# Formation energies for a set of crystals of space group Pm-3m

The table lists 10 crystals of space group Pm-3m together with their formation energies, calculated with RPA@r2SCAN in VASP 6.6.1. The crystal structures had previously been relaxed with r2SCAN. Mean atomic masses are included for reference. They are fixed by the formula and are not calculated quantities.

| crystal | formation energy (eV/atom) | mean atomic mass (u) |
|---|---|---|
| CdHg3S4 | −0.2672 | 105.30 |
| Ta3MoC4 | −0.5149 | 85.86 |
| Ta3NbB4 | −0.6715 | 84.87 |
| Cd3HgS4 | −0.6004 | 83.26 |
| HfIn3N4 | −0.1889 | 72.37 |
| BaSr3O4 | −2.9343 | 58.02 |
| ZrNb3N4 | −1.2481 | 53.25 |
| Zn3CdO4 | −1.4497 | 46.57 |
| Sr3CaO4 | −3.0539 | 45.87 |
| Mg3FeO4 | −2.6059 | 24.09 |

Crystals with a higher mean atomic mass tend to have a higher formation energy as well. A counterexample is provided by Ta3MoC4 and HfIn3N4. The mean atomic mass is 85.86 u for Ta3MoC4 and 72.37 u for HfIn3N4, so that of Ta3MoC4 is higher. The formation energy is −0.5149 eV/atom for Ta3MoC4 and −0.1889 eV/atom for HfIn3N4, so that of Ta3MoC4 is lower. Of the crystals listed, 4 contain oxygen. Their mean formation energy is −2.5110 eV/atom, while that of the others is −0.5818 eV/atom. For Zn3CdO4 and Sr3CaO4, nearly equal values of mean atomic mass (46.57 u, 45.87 u) are accompanied by clearly different values of formation energy (−1.4497 eV/atom, −3.0539 eV/atom).